### Calculated mean nearest-neighbour distance, formation energy and density of crystals of space group P-6m2

For 17 crystals of space group P-6m2 we ran PBEsol calculations in GPAW 26.7.0. The table shows the resulting mean nearest-neighbour distance, formation energy and density. The mean atomic mass does not come out of the calculations but follows from the chemical formula.

<table>
<tr><th>crystal</th><th>mean nearest-neighbour distance (Å)</th><th>formation energy (eV/atom)</th><th>mean atomic mass (u)</th><th>density (g/cm³)</th></tr>
<tr><td>Ga2Ag3Au3</td><td>2.826</td><td>-0.0909</td><td>132</td><td>13.161</td></tr>
<tr><td>HfTaNi6</td><td>2.497</td><td>-0.4537</td><td>89</td><td>12.131</td></tr>
<tr><td>HfPd4Ge</td><td>2.619</td><td>-0.5393</td><td>113</td><td>11.963</td></tr>
<tr><td>In3AuPd4</td><td>2.779</td><td>-0.0030</td><td>121</td><td>11.086</td></tr>
<tr><td>WMoB4</td><td>1.932</td><td>-0.4359</td><td>54</td><td>9.889</td></tr>
<tr><td>InAgBi2</td><td>2.955</td><td>0.0748</td><td>160</td><td>9.585</td></tr>
<tr><td>Ni3Cu</td><td>2.454</td><td>0.0375</td><td>60</td><td>9.328</td></tr>
<tr><td>Mn2BiAs</td><td>2.581</td><td>0.0987</td><td>98</td><td>9.015</td></tr>
<tr><td>Lu2AlAs3</td><td>2.757</td><td>-0.8764</td><td>100</td><td>7.803</td></tr>
<tr><td>ZrNi6Si4</td><td>2.302</td><td>-0.7449</td><td>51</td><td>6.991</td></tr>
<tr><td>HfTi3AlN3</td><td>2.199</td><td>-1.5851</td><td>49</td><td>6.911</td></tr>
<tr><td>ZnIn2SnO6</td><td>2.037</td><td>-1.4660</td><td>51</td><td>6.686</td></tr>
<tr><td>Y2GaAs3</td><td>2.809</td><td>-0.8559</td><td>79</td><td>5.761</td></tr>
<tr><td>Ti3SeS2</td><td>2.472</td><td>-1.5058</td><td>48</td><td>5.278</td></tr>
<tr><td>V4P2O</td><td>2.092</td><td>-0.8676</td><td>40</td><td>5.215</td></tr>
<tr><td>Al2GaInO6</td><td>1.986</td><td>-2.0578</td><td>33</td><td>5.037</td></tr>
<tr><td>MgCdAsCl</td><td>2.621</td><td>-0.6671</td><td>62</td><td>4.120</td></tr>
</table>

Among these crystals, Ga2Ag3Au3 has the highest density (13.161 g/cm³) and MgCdAsCl the lowest (4.120 g/cm³). Crystals with a higher mean atomic mass tend to have a higher density as well, though not in every case.

Not every pair follows this. For MgCdAsCl the mean atomic mass is 62 u and the density is 4.120 g/cm³. For HfTi3AlN3 they are 49 u and 6.911 g/cm³. So the higher mean atomic mass here comes with the lower density. Why is MgCdAsCl less dense than HfTi3AlN3 when its atoms are heavier? The answer lies entirely in the volume. Each atom in MgCdAsCl takes up 24.9 Å³, in HfTi3AlN3 only 11.7 Å³.

Calculations of this kind do not tell us whether all of these crystals can actually be made. Some of them exist only on paper.